The following table lists 11 crystals that contain barium together with their Poisson's ratio, longitudinal speed of sound and bulk modulus, values that were obtained from MACE-MPA-0+D3(BJ) calculations carried out in MACE. It should be kept in mind that the mean atomic mass is determined by the formula and is not an outcome of the calculations.

\begin{tabular}{lrrrrr}
\hline
crystal & structure & Poisson's ratio & mean atomic mass (u) & longitudinal speed of sound (km/s) & bulk modulus (GPa) \\
\hline
Ba2Ti3PbO9 & P-3m1 & 0.26 & 51 & 6.882 & 180 \\
BaTi2PbO6 & Fm-3m & 0.26 & 54 & 6.643 & 178 \\
BaSrZrSnO6 & P4/mmm & 0.25 & 53 & 6.581 & 148 \\
BaHfAl2O6 & P4/mmm & 0.28 & 47 & 6.570 & 186 \\
BaSr2Hf3O9 & P4/mmm & 0.25 & 66 & 6.254 & 168 \\
BaSrHf2O6 & Fm-3m & 0.25 & 68 & 6.218 & 168 \\
Ba3Ti2SnO9 & Amm2 & 0.23 & 51 & 6.021 & 121 \\
Ba2TaBiO6 & Fm-3m & 0.34 & 76 & 5.170 & 139 \\
Ba2YbSbO6 & Fm-3m & 0.27 & 67 & 4.875 & 99 \\
Ba4TeSe3 & Pm-3m & 0.25 & 114 & 3.767 & 40 \\
Ba2Cu2O3 & C2/m & 0.36 & 64 & 3.554 & 45 \\
\hline
\end{tabular}

In most cases, a crystal whose longitudinal speed of sound is higher than that of another also has the higher bulk modulus of the two, though some pairs depart from this pattern. An exception can be seen in BaTi2PbO6 compared with BaHfAl2O6, since BaTi2PbO6 has a higher longitudinal speed of sound (6.643 km/s as opposed to 6.570 km/s) but a lower bulk modulus (178 GPa as opposed to 186 GPa).